## Table of effective electron mass and band gap: crystals of three elements

For 9 crystals of three elements, SIESTA calculations at the LDA level give the effective electron mass and band gap shown below. The structures used here were relaxed with r2SCAN+D3(BJ) in advance.

```
crystal          electron mass (mₑ)  band gap (eV)
CrGeTe3 (R-3)                  0.33          0.350
CdSe4S (Pmn2_1)                0.29          0.561
SnSeS (Cm)                     0.35          0.666
GaB2N3 (R32)                   0.79          0.752
GaB7N8 (Imm2)                  0.57          1.126
PtSn2S6 (C2/m)                 0.43          1.129
Al4Se3S (P3m1)                 0.61          1.156
GaB3N4 (Imm2)                  0.56          1.503
FeC5O5 (C2/c)                  4.76          3.619
```

A larger band gap tends to go with a larger effective electron mass. Against this tendency, the band gap of GaB3N4 exceeds that of GaB2N3 (1.503 eV against 0.752 eV), while its effective electron mass is smaller: 0.56 mₑ against 0.79 mₑ.